**Films with (11-20) faces and their minimum direct gap, ionisation energy and electron affinity**

This table covers 8 films with (11-20) faces. Their minimum direct gap, ionisation energy and electron affinity were calculated with PBE using GPAW. Structural relaxation preceded these calculations and was done with PBEsol.

| crystal | crystal structure | film | minimum direct gap (eV) | ionisation energy (eV) | electron affinity (eV) |
|---|---|---|---|---|---|
| Si(11-20) | P6_3/mmc | 11.5 Å, H-capped | 1.43 | 4.65 | 3.487 |
| AlGaAsN(11-20) | R3m | 5.3 Å | 0.52 | 4.72 | 4.199 |
| Si3Ge(11-20) | P3m1 | 7.7 Å, H-capped | 2.29 | 4.76 | 2.988 |
| GaInSbP(11-20) | P3m1 | 8.4 Å | 1.05 | 4.83 | 3.860 |
| InAlN2(11-20) | R3m | 4.9 Å | 0.66 | 4.88 | 4.332 |
| B2PN(11-20) | P3m1 | 7.2 Å | 1.18 | 4.90 | 3.909 |
| AlGaSbAs(11-20) | P3m1 | 6.2 Å | 0.86 | 5.03 | 4.619 |
| MgZnS2(11-20) | R3m | 7.8 Å | 2.90 | 6.24 | 3.341 |

The electron affinity and the minimum direct gap mostly move in opposite directions in this table. Against the trend, AlGaSbAs(11-20) combines a larger electron affinity than AlGaAsN(11-20) (4.619 eV versus 4.199 eV) with a larger minimum direct gap (0.86 eV versus 0.52 eV).

Between Si3Ge(11-20), at 2.988 eV, and AlGaSbAs(11-20), at 4.619 eV, lie all other electron affinities of the table. The 3 crystals that contain aluminium have a mean electron affinity of 4.383 eV. The others average 3.517 eV.